For 12 point defects in crystals that contain zinc, the table gives the maximum shift of a host atom and outward shift of the neighbours as calculated with Stillinger-Weber in LAMMPS 22 Jul 2025.

| crystal | crystal structure | defect | max. shift of a host atom (Å) | mean outward shift of neighbours (Å) |
|---|---|---|---|---|
| Zn4HgTe5 | R3m | Hg-on-Te antisite (site 1 of 5), cell of 30 atoms | 0.049 | −0.03 |
| ZnTe | zinc blende | Zn-on-Te antisite, cell of 32 atoms | 0.072 | −0.07 |
| Zn3SeS2 | P3m1 | Se vacancy (site 2 of 2), cell of 35 atoms | 0.093 | −0.08 |
| ZnCdTeSe | R3m | Cd-on-Zn antisite, cell of 28 atoms | 0.116 | 0.11 |
| Zn3CdTe2SeS | Cm | Se-on-Te antisite, cell of 32 atoms | 0.133 | −0.13 |
| ZnHgS2 | P3m1 | Zn-on-Hg antisite, cell of 36 atoms | 0.156 | −0.15 |
| Zn2CdS3 | P3m1 | S vacancy (site 4 of 6), cell of 35 atoms | 0.280 | −0.26 |
| Zn2SeS | R3m | Zn vacancy (next to 4 S), cell of 31 atoms | 0.329 | −0.32 |
| ZnS | P6_3mc | Zn vacancy (site 2 of 4), cell of 47 atoms | 0.337 | −0.32 |
| CdZnS2 | P3m1 | Cd vacancy (site 3 of 3), cell of 35 atoms | 0.528 | −0.46 |
| ZnHg2Te3 | Cm | Hg vacancy (site 4 of 4), cell of 23 atoms | 0.591 | −0.55 |
| ZnHgTeS | P3m1 | Te vacancy, cell of 35 atoms | 2.767 | −0.76 |

No crystal in the table exceeds the outward shift of the neighbours of the Cd-on-Zn antisite in ZnCdTeSe (0.11 Å), and none falls below that of the Te vacancy in ZnHgTeS (−0.76 Å). Where the maximum shift of a host atom is larger, the outward shift of the neighbours is mostly smaller. The tendency does not hold for the Cd-on-Zn antisite in ZnCdTeSe and the Zn-on-Te antisite in ZnTe: the maximum shift of a host atom of the Cd-on-Zn antisite in ZnCdTeSe is larger (0.116 Å against 0.072 Å), but its outward shift of the neighbours, 0.11 Å, is larger than that of the Zn-on-Te antisite in ZnTe, −0.07 Å. The mean outward shift of the neighbours is −0.11 Å for the 4 crystals that contain selenium and −0.33 Å for all others.